## Formation energy, density, band gap and effective hole mass for a set of crystals of space group I-4

The table below gives the formation energy, density, band gap and effective hole mass of 10 crystals of space group I-4, calculated with PBEsol in VASP.

```
crystal     formation energy (eV/atom)  density (g/cm³)  band gap (eV)  hole mass (mₑ)
Sc2AlGaN4                      -1.3216            4.025            2.7           2.643
KLaZrTiO6                      -3.2083            5.406            2.6           1.227
Zn4SiGeO8                      -1.8558            4.958            2.3           2.788
AlGaHgS4                       -0.7091            4.561            1.8           0.415
Mg2SiSnP4                      -0.3503            2.917            1.6           0.387
CdGePbSe4                      -0.3264            5.544            1.3           0.670
SnC5N8                          0.4575            3.950            1.0           1.830
LiGa2AgTe4                     -0.4031            5.378            1.0           0.247
AlInHgTe4                      -0.2998            6.154            0.9           0.190
MgAg2SiTe4                     -0.2248            5.321            0.8           0.243
```

The effective hole mass ranges from 0.190 mₑ for AlInHgTe4 to 2.788 mₑ for Zn4SiGeO8. The effective hole mass and the band gap tend to rise together: crystals with a larger effective hole mass mostly show a larger band gap. This does not hold for SnC5N8 and AlGaHgS4. The effective hole mass of SnC5N8 is larger, at 1.830 mₑ against 0.415 mₑ, but its band gap is smaller, at 1.0 eV against 1.8 eV. Of the crystals in the table, 3 contain tellurium. Their mean effective hole mass is 0.227 mₑ, while that of the others is 1.423 mₑ.